# Films that contain chlorine: calculated minimum direct gap, electron affinity and surface energy

The following table reports the minimum direct gap, electron affinity and surface energy of 10 films that contain chlorine. All values were computed at the PBE level with VASP 6.6.1.

| crystal | crystal structure | film | minimum direct gap (eV) | electron affinity (eV) | surface energy (J/m²) |
|---|---|---|---|---|---|
| GaCuPCl(11-20) | R3m | 5.8 Å | 1.349 | 4.3 | 0.42 |
| Cd2P3Cl(001) | C2/c | 11.3 Å | 0.317 | 4.9 | 0.62 |
| CsAgCl2(001) | Cmcm | 8.7 Å | 2.710 | 2.7 | 0.11 |
| Cs2CdCl4(100) | I4/mmm | 5.4 Å | 3.852 | 2.6 | 0.11 |
| CsTlICl(110) | P4mm | 7.0 Å | 3.337 | 1.7 | 0.06 |
| BaClF(100) | P4/nmm | 11.1 Å | 4.960 | 1.2 | 0.39 |
| Li3AgBrCl3(100) | I4mm | 12.9 Å | 3.310 | 3.2 | 0.12 |
| CsClO3(100) | Pmn2_1 | 6.6 Å | 5.347 | 1.1 | 0.12 |
| CuCl(11-20) | wurtzite | 7.7 Å | 1.442 | 3.6 | 0.00 |
| Li2BrCl(110) | P4/mmm | 5.3 Å | 5.401 | 1.7 | 0.07 |

The minimum direct gap ranges from 0.317 eV for Cd2P3Cl(001) to 5.401 eV for Li2BrCl(110). In general, a larger minimum direct gap is accompanied by a smaller electron affinity. An exception is Li2BrCl(110): its minimum direct gap (5.401 eV) is larger than that of BaClF(100) (4.960 eV), yet its electron affinity (1.7 eV) is larger than that of BaClF(100) (1.2 eV).